### Calculated maximum atomic spin moments of crystals with the rock-salt structure

Below are 6 crystals with the rock-salt structure. Their maximum atomic spin moments come from PW91 calculations run in FLEUR MaX-R8.1. The crystal structures were relaxed beforehand with PBEsol, a different method from the one used for these values. The mean atomic mass is read off the formula, so it does not depend on the calculations.

```
crystal  max. spin moment of an atom (μB)  mean atomic mass (u)
FeN                                  1.97                 34.93
EuSe                                 6.76                115.47
CrN                                  1.96                 33.00
FeO                                  3.58                 35.92
SmBi                                 5.50                179.67
EuS                                  6.71                 92.01
```

The largest maximum atomic spin moment in the set belongs to EuSe at 6.76 μB, the smallest to CrN at 1.96 μB. Sorting by mean atomic mass roughly sorts by maximum atomic spin moment as well, in the same direction. This does not hold for SmBi against EuSe. With 179.67 u its mean atomic mass is higher than the 115.47 u of EuSe, but its maximum atomic spin moment is smaller: 5.50 μB compared with 6.76 μB.